**Overview of the maximum atomic spin moment and density of states near the Fermi level of films with (110) faces that contain nickel**

This table gives the maximum atomic spin moment and density of states near the Fermi level of 7 films with (110) faces that contain nickel. All values were calculated with PBEsol using FLEUR.

| crystal | crystal structure | film | max. spin moment of an atom (μB) | DOS within 0.2 eV of the Fermi level (states/eV per atom) |
|---|---|---|---|---|
| FeNiPt2(110) | – | 8 Å, Ni at the surface | 3.1 | 0.86 |
| Fe2NiPt3(110) | – | 11 Å, Ni at the surface | 3.0 | 0.78 |
| FeNi(110) | – | 9 Å, Fe at the surface | 2.9 | 0.84 |
| CoNi(110) | P4/mmm | 8.6 Å | 1.9 | 1.29 |
| NiPd(110) | – | 8 Å, Ni at the surface | 0.9 | 1.67 |
| Ni(110) | fcc | 12.2 Å | 0.8 | 1.72 |
| NiCu(110) | P4/mmm | 3.5 Å | 0.5 | 1.76 |

The lowest density of states near the Fermi level in this set is that of Fe2NiPt3(110) (0.78 states/eV per atom), and the highest is that of NiCu(110) (1.76 states/eV per atom). The maximum atomic spin moment and the density of states near the Fermi level mostly move in opposite directions in this table: a larger maximum atomic spin moment usually goes with a lower density of states near the Fermi level. The tendency does not hold for FeNiPt2(110) and Fe2NiPt3(110). The maximum atomic spin moment of FeNiPt2(110) is larger (3.1 μB, against 3.0 μB for Fe2NiPt3(110)). Its density of states near the Fermi level is higher (0.86 states/eV per atom, against 0.78 states/eV per atom).